# Crystals of space group P6/mmm that contain oxygen: formation energy, lattice parameter a and density

This table contains 6 crystals of space group P6/mmm that contain oxygen. Their formation energy, lattice parameter a and density were computed with LDA in VASP.

```
crystal    formation energy (eV/atom)  a (Å)  density (g/cm³)
TeSeO6                          -0.74  7.064            4.733
WSO6                            -1.41  7.039            5.200
WMoO6                           -2.35  7.359            5.279
CrWO6                           -1.99  7.182            5.045
WSeO6                           -1.43  7.163            5.487
Cs2Zn3N2O                       -0.10  6.096            3.903
```

As a rule, crystals whose lattice parameter a is larger have a lower formation energy. One departure is seen for TeSeO6, whose lattice parameter a of 7.064 Å is larger than the 7.039 Å of WSO6, while its formation energy of -0.74 eV/atom is higher than the -1.41 eV/atom of WSO6. The largest lattice parameter a in the table is found for WMoO6 (7.359 Å), the smallest for Cs2Zn3N2O (6.096 Å).